Crystals that contain germanium: minimum direct gaps

Below are 9 crystals that contain germanium. Their minimum direct gaps come from calculations with PW91 in GPAW 26.7.0. The relaxation of the structures was done beforehand, with PBE. The mean atomic mass is fixed by the formula. The calculations do not change it.

```
crystal            minimum direct gap (eV)  mean atomic mass (u)
GePbTeS (Pmmn)                       0.485                 109.9
TiGeO4 (Cmmm)                        1.198                  30.7
Ge2SnTe2Se (P3m1)                    0.568                  99.7
SiGeSn2O8 (R3m)                      2.046                  38.8
Ti3GeO8 (Cmmm)                       1.479                  28.7
Ge2TeS (Pm)                          0.257                  76.2
Si5GeN8 (Pm)                         4.101                  23.2
SiGeO4 (R-3m)                        3.650                  27.5
SiGeSn2O8 (I-4)                      1.314                  38.8
```

In most cases, a higher mean atomic mass goes with a smaller minimum direct gap. There may be exceptions. SiGeSn2O8 (R3m) and TiGeO4 go against this trend. The mean atomic mass of SiGeSn2O8 (R3m) is higher (38.8 u against 30.7 u). But its minimum direct gap is larger (2.046 eV against 1.198 eV). In the table, the minimum direct gap ranges from 0.257 eV for Ge2TeS to 4.101 eV for Si5GeN8. So Si5GeN8 has the largest minimum direct gap and Ge2TeS the smallest minimum direct gap. Not all of these crystals may be possible to make. Calculations like these cannot tell. Some exist only on paper.